## Computed band gaps of crystals of two elements

For 7 crystals of two elements, the table gives the band gaps. These values come from calculations with revPBE, carried out in ABINIT. The geometry of each crystal comes from an earlier relaxation with LDA. The mean atomic mass is not a calculated result. It follows directly from the formula.

| crystal | band gap (eV) | mean atomic mass (u) |
|---|---|---|
| MgTe (P6_3/mmc) | 0.760 | 75.95 |
| HfS2 (P4_2/nmc) | 0.669 | 80.87 |
| HfS2 (P2_1/c) | 0.737 | 80.87 |
| HfS2 (fluorite) | 0.000 | 80.87 |
| HfS2 (Pca2_1) | 1.085 | 80.87 |
| Ag3Bi (Cu3Au type) | 0.000 | 133.15 |
| Ag3Bi (P-6m2) | 0.000 | 133.15 |

If we compare the band gap with the mean atomic mass, the one generally rises as the other falls, though not in every case. HfS2 (Pca2_1) does not fit this tendency: its band gap is larger than that of MgTe (1.085 eV against 0.760 eV), yet its mean atomic mass is higher (80.87 u against 75.95 u).